### Films that contain carbon: calculated work function and density of states near the Fermi level

The table below lists 8 films that contain carbon together with their work function and density of states near the Fermi level, all of which were calculated with r2SCAN in VASP. Before these calculations, the crystal structures had been relaxed with a different method, namely PBE.

| crystal | crystal structure | film | work function (eV) | DOS within 0.2 eV of the Fermi level (states/eV per atom) |
|---|---|---|---|---|
| HfTi2CN2(110) | I4/mmm | 8.9 Å | 3.0 | 0.297 |
| ZrTa2C3(001) | Immm | 4.8 Å | 4.3 | 0.598 |
| TaVC2(110) | P4/mmm | 4.4 Å | 3.5 | 0.459 |
| V2AlC(10-10) | P6_3/mmc | 12.6 Å | 3.9 | 0.695 |
| Zr4TiC5(100) | C2/m | 14.2 Å | 3.4 | 0.338 |
| Ti4CN(100) | Cmmm | 3.5 Å | 3.8 | 0.956 |
| Zr3Ti2VC6(010) | C2/m | 9.6 Å | 3.1 | 0.302 |
| HfTiSiC(010) | Pmc2_1 | 14.4 Å | 4.0 | 0.397 |

The table suggests that the density of states near the Fermi level follows the work function in the same direction, so that a larger work function generally goes along with a higher density of states near the Fermi level. ZrTa2C3(001) and Ti4CN(100) run against this tendency. ZrTa2C3(001) has the larger work function (4.3 eV against 3.8 eV), while its density of states near the Fermi level of 0.598 states/eV per atom is lower than the 0.956 states/eV per atom of Ti4CN(100). Of all the crystals in the table, ZrTa2C3(001) has the largest work function, at 4.3 eV, whereas HfTi2CN2(110) has the smallest work function, at 3.0 eV. Grouping the table in two, the 5 crystals that contain titanium reach a mean work function of 3.5 eV, and the other crystals one of 3.9 eV.